Table of ionisation energy, surface energy and band gap, films that contain aluminium

Calculated values of ionisation energy, surface energy and band gap for 12 films that contain aluminium follow. Method: PBE. Program: Quantum ESPRESSO.

\begin{tabular}{lrrrrr}
\hline
crystal & crystal structure & film & ionisation energy (eV) & surface energy (J/m²) & band gap (eV) \\
\hline
Y2ScAlN4(11-20) & R-3m & 4.9 Å & 3.2 & 2.26 & 0.384 \\
AlGa4P5(100) & I-4 & 8.7 Å & 4.6 & 1.10 & 1.212 \\
Al4InSb5(11-20) & R3m & 8.9 Å & 4.8 & 0.47 & 0.802 \\
AlGaAsN(11-20) & R3m & 7.2 Å & 5.0 & 0.21 & 0.423 \\
AlGaPN(11-20) & P3m1 & 8.9 Å & 5.2 & 0.34 & 0.583 \\
GaAlSb2(11-20) & P3m1 & 4.4 Å & 5.2 & 0.39 & 1.436 \\
Li2AlGaO4(010) & C2/m & 4.3 Å & 5.3 & 1.75 & 1.942 \\
GaAlP2(11-20) & P3m1 & 9.7 Å & 5.6 & 0.73 & 1.689 \\
Al3AsP2(100) & Pmn2\_1 & 7.9 Å & 5.6 & 0.81 & 1.333 \\
Al4GaAs2P3(100) & Imm2 & 4.0 Å & 5.8 & 0.62 & 2.105 \\
AlInS3(11-20) & R3c & 6.4 Å & 6.1 & 0.40 & 1.200 \\
ScAlO3(100) & C2/m & 10.6 Å & 7.3 & 1.55 & 2.873 \\
\hline
\end{tabular}

Where the band gap is larger, the ionisation energy is usually higher too. Compare Li2AlGaO4(010) and AlInS3(11-20): band gap 1.942 eV against 1.200 eV, ionisation energy 5.3 eV against 6.1 eV. Despite the larger band gap, Li2AlGaO4(010) has the lower ionisation energy. Mean ionisation energy: 4.5 eV for the 3 crystals that contain nitrogen, 5.6 eV for the rest. ScAlO3(100) has the highest ionisation energy in the table (7.3 eV), and Y2ScAlN4(11-20) has the lowest ionisation energy (3.2 eV).